# Crystals of three elements and their calculated minimum direct gaps

For 11 crystals of three elements, the table gives the minimum direct gaps as obtained from HSE03 calculations carried out with the unnamed code. These calculations start from structures relaxed with PBEsol, not with the method used for the properties themselves. The mean atomic mass is simply obtained from the formula, whereas the other values come from the calculations.

| crystal | mean atomic mass (u) | minimum direct gap (eV) |
|---|---|---|
| MgCd4O5 (Cm) | 55.4 | 1.29 |
| Ge2Bi2Te5 (Cm) | 133.5 | 0.44 |
| In5As3P2 (R3m) | 86.1 | 0.60 |
| AlGa4N5 (R3m) | 37.6 | 3.11 |
| Sc4InN5 (C2/m) | 36.5 | 2.19 |
| Pb2SeS (R-3m) | 131.4 | 0.54 |
| Sc4InN5 (I4/m) | 36.5 | 2.36 |
| SiGe5N8 (Pm) | 35.9 | 3.79 |
| MgCdO2 (R-3m) | 42.2 | 3.18 |
| NbBiO4 (Cmmm) | 61.0 | 2.18 |
| Sc4AlN5 (C2/m) | 27.7 | 2.21 |

As a rule, though not always, a crystal with a higher mean atomic mass has a smaller minimum direct gap. The trend does not hold for MgCdO2 and Sc4AlN5. With 42.2 u, MgCdO2 has the higher mean atomic mass (against 27.7 u for Sc4AlN5), but its minimum direct gap is larger: 3.18 eV against 2.21 eV.